Exercise: Poisson's ratio and volume per atom for a set of crystals of space group P3m1 that contain phosphorus

Here 21 crystals of space group P3m1 that contain phosphorus are set out with their Poisson's ratio and volume per atom. None of these figures is measured: each was computed with PET-OMat-S in UPET.

```
crystal,Poisson's ratio,volume per atom (Å³)
In4As3P,0.275,28.9
Ga3BiSbP,0.263,28.1
Al3BiSbP,0.269,27.8
AlGaSbP,0.270,25.3
Al2GaSbP2,0.261,23.6
Al3Ga3As5P,0.242,23.2
In3P2N,0.299,22.8
Ga6SbP5,0.246,22.2
AlGa2AsP2,0.240,21.8
Al6AsP5,0.259,21.3
Ga3P2N,0.253,17.7
AlGaBP3,0.248,17.7
B6Sb5P,0.182,17.2
Al3P2N,0.295,17.2
Ta2NbMoP4,0.237,15.6
Ta2WMoP4,0.236,15.2
VMoP2,0.215,13.9
Cr2W2P3N,0.255,12.6
AlB3P2N2,0.261,10.1
GaB2PN2,0.366,9.9
AlB2PN2,0.348,9.6
```

In this table there is no clear relation between the Poisson's ratio and the volume per atom. With Poisson's ratios of 0.263 and 0.261, Ga3BiSbP and AlB3P2N2 are close in Poisson's ratio. Their volumes per atom, however, are 28.1 Å³ and 10.1 Å³ respectively. Where only one element changes, moving down its group, the Poisson's ratio follows no single direction: Al3P2N 0.295, Ga3P2N 0.253, In3P2N 0.299.

Calculations of this sort leave open whether all of these crystals can be made. Some of them exist only on paper.